The table lists the ionisation energy and band gap of 6 films with (110) faces. All values were calculated with WC in GPAW. Structures: relaxed first with PBEsol, a separate method.

| crystal | crystal structure | film | ionisation energy (eV) | band gap (eV) |
|---|---|---|---|---|
| Zr3Sn2O10(110) | – | 7 Å, Sn at the surface | 6.871 | 2.6 |
| InCuSe2(110) | I-42d | 8.2 Å | 4.875 | 0.7 |
| InSb(110) | zinc blende | 11.5 Å | 4.423 | 0.6 |
| Li2S(110) | antifluorite | 8.0 Å | 5.334 | 3.6 |
| Hg2TeSe(110) | – | 9 Å, Te at the surface | 4.801 | 0.5 |
| ZrO2(110) | – | 7 Å, Zr at the surface | 5.944 | 3.1 |

As a rule, the ionisation energy is higher where the band gap is larger. The rule is not strict. Compare Li2S(110) and Zr3Sn2O10(110). The band gap of Li2S(110) is larger: 3.6 eV against 2.6 eV. But its ionisation energy is lower: 5.334 eV against 6.871 eV. The ionisation energy is highest for Zr3Sn2O10(110), 6.871 eV, and lowest for InSb(110), 4.423 eV.